This table covers 9 crystals of the CsCl type. Their density and lattice parameter a were calculated in LAMMPS at the MEAM level.

```
crystal  density (g/cm³)   a (Å)
CuPt                16.7  2.9513
CoNi                 8.8  2.8059
TiAl                 3.7  3.2332
NiPd                10.5  2.9684
FePt                16.1  2.9596
MgAl                 2.1  3.4135
ZrAg                 8.2  3.4295
NiPt                16.5  2.9465
TiPd                 8.2  3.1484
```

The largest lattice parameter a in the table belongs to ZrAg (3.4295 Å), the smallest to CoNi (2.8059 Å). Crystals with a higher density tend to have a smaller lattice parameter a. Despite a density of 16.7 g/cm³, higher than the 8.8 g/cm³ of CoNi, CuPt has a lattice parameter a of 2.9513 Å, which is larger than the 2.8059 Å of CoNi. Mean lattice parameter a: 2.9069 Å for the 3 crystals that contain nickel, 3.1892 Å for the others.